Using VASP with PBEsol, I calculated the longitudinal speed of sound and elastic constant C12 of 8 crystals of space group R-3m, as listed below.

| crystal | longitudinal speed of sound (km/s) | C12 (GPa) |
|---|---|---|
| CsScSe2 | 3.9 | 22 |
| Ba2NCl | 3.8 | 31 |
| SrMgSe2 | 4.6 | 35 |
| GaP | 6.0 | 44 |
| NaTiO2 | 7.8 | 77 |
| SiC | 11.6 | 80 |
| MgZrN2 | 8.3 | 100 |
| YSc2AlN4 | 8.9 | 127 |

Crystals with a higher longitudinal speed of sound mostly had a higher elastic constant C12 as well. CsScSe2 and Ba2NCl did not fit this. The longitudinal speed of sound of CsScSe2 was higher (3.9 km/s against 3.8 km/s), but its elastic constant C12 was lower, 22 GPa against 31 GPa. SiC had the highest longitudinal speed of sound in the table (11.6 km/s), and Ba2NCl had the lowest longitudinal speed of sound (3.8 km/s).